The table lists the calculated distance to the site's neighbours and change in volume per atom of 9 point defects in crystals that contain gallium. All values were obtained with PBEsol in VASP 6.6.1.

| crystal | crystal structure | defect | mean distance to neighbours (Å) | change in volume (%) |
|---|---|---|---|---|
| Ga2BiSe4 | P4/nnc | Zn-doped, cell of 28 atoms | 2.47 | -1.5 |
| GaIn4As5 | R3m | Se-doped, cell of 40 atoms | 2.69 | 0.9 |
| LiGaPdCl6 | P-31c | Co-doped, cell of 36 atoms | 2.26 | -2.0 |
| GaSb | zinc blende | Cl-doped, cell of 32 atoms | 2.71 | 0.9 |
| GaB2N3 | Imm2 | C-doped, cell of 30 atoms | 1.62 | 0.8 |
| GaAlN2 | P3m1 | 16.7% Ti | 1.98 | 1.3 |
| AlGa3P4 | P-4m2 | 16.7% Zn | 2.34 | -0.5 |
| Ga2InN3 | P3m1 | 8.33% Ge | 1.91 | 0.2 |
| Ga4InSb5 | Cm | 12.5% Zn | 2.61 | -0.9 |

Of the crystals listed, Cl-doped GaSb has the largest distance to the site's neighbours (2.71 Å) and C-doped GaB2N3 the smallest distance to the site's neighbours (1.62 Å). Within this set, the distances to the site's neighbours and changes in volume per atom show no evident correlation. The 3 crystals that contain nitrogen have a mean distance to the site's neighbours of 1.84 Å, whereas the mean for the remaining crystals is 2.51 Å.